Overview of maximum atomic spin moment and density of states near the Fermi level in crystals of two elements

For 9 crystals of two elements, the maximum atomic spin moment and density of states near the Fermi level were calculated with r2SCAN+SOC in VASP 6.6.1. The results are given below. Geometries come from a prior relaxation with r2SCAN. Unlike the other columns, the mean atomic mass follows from the formula alone.

```
crystal	max. spin moment of an atom (μB)	mean atomic mass (u)	DOS within 0.2 eV of the Fermi level (states/eV per atom)
CrB2 (P6/mmm)	2.17	25	0.4
FeNi (P4/mmm)	2.93	57	0.6
FeNi3 (Cu3Au type)	3.17	58	0.6
CoCu (CsCl type)	1.81	61	0.9
InFe (P6/mmm)	2.63	85	0.6
FeSn (P6/mmm)	2.58	87	0.5
ZrCo (CsCl type)	1.48	75	0.6
InNi3 (P6_3/mmc)	0.30	73	0.8
Mn3Sn (Cu3Au type)	3.75	71	1.1
```

Across the table, Mn3Sn is at the top end of the maximum atomic spin moment range with 3.75 μB, and InNi3 is at the bottom end with 0.30 μB. In this set, the mean atomic mass does not follow the maximum atomic spin moment in any clear way. A mean maximum atomic spin moment of 2.83 μB is found for the 4 crystals that contain iron. The other crystals average 1.90 μB.